Comparing point defects in crystals that contain tantalum by maximum atomic spin moment and gap between filled and empty levels

Each of the 8 point defects in crystals that contain tantalum in this table comes with its maximum atomic spin moment and gap between filled and empty levels, as calculated with DD-RSH-CAM in the unnamed code. These calculations start from structures that had already been relaxed with another method, r2SCAN.

```json
[
  {"crystal": "LiTaO3", "crystal structure": "R3c", "defect": "Se-doped, cell of 40 atoms", "max. spin moment of an atom (μB)": 0.41, "gap between filled and empty levels (eV)": 0.0},
  {"crystal": "MgTa2O6", "crystal structure": "P4_2/mnm", "defect": "Ru-doped, cell of 36 atoms", "max. spin moment of an atom (μB)": 2.04, "gap between filled and empty levels (eV)": 3.8},
  {"crystal": "TaInO4", "crystal structure": "P2/c", "defect": "3.12% H", "max. spin moment of an atom (μB)": 0.15, "gap between filled and empty levels (eV)": 1.5},
  {"crystal": "Ta2O5", "crystal structure": "Cmmm", "defect": "25% Mo", "max. spin moment of an atom (μB)": 0.62, "gap between filled and empty levels (eV)": 2.3},
  {"crystal": "ScHfTaO6", "crystal structure": "P4_2nm", "defect": "Ta vacancy, cell of 35 atoms", "max. spin moment of an atom (μB)": 1.31, "gap between filled and empty levels (eV)": 2.9},
  {"crystal": "Y3TaO7", "crystal structure": "Cmcm", "defect": "Hf-doped, cell of 44 atoms", "max. spin moment of an atom (μB)": 0.41, "gap between filled and empty levels (eV)": 2.6},
  {"crystal": "YTaO4", "crystal structure": "P2/c", "defect": "Sn-doped, cell of 24 atoms", "max. spin moment of an atom (μB)": 0.44, "gap between filled and empty levels (eV)": 0.9},
  {"crystal": "ScTaO4", "crystal structure": "P2/c", "defect": "Mo-doped, cell of 24 atoms", "max. spin moment of an atom (μB)": 0.61, "gap between filled and empty levels (eV)": 3.3}
]
```

Crystals with a larger maximum atomic spin moment tend to have a larger gap between filled and empty levels as well, though not in every case. The trend does not hold for Se-doped LiTaO3 and TaInO4 with 3.12% H. With 0.41 μB against 0.15 μB, Se-doped LiTaO3 is the one whose maximum atomic spin moment is larger, but its gap between filled and empty levels is smaller (0.0 eV against 1.5 eV). Ru-doped MgTa2O6 has the largest gap between filled and empty levels in the table, at 3.8 eV, and Se-doped LiTaO3 the smallest, at 0.0 eV.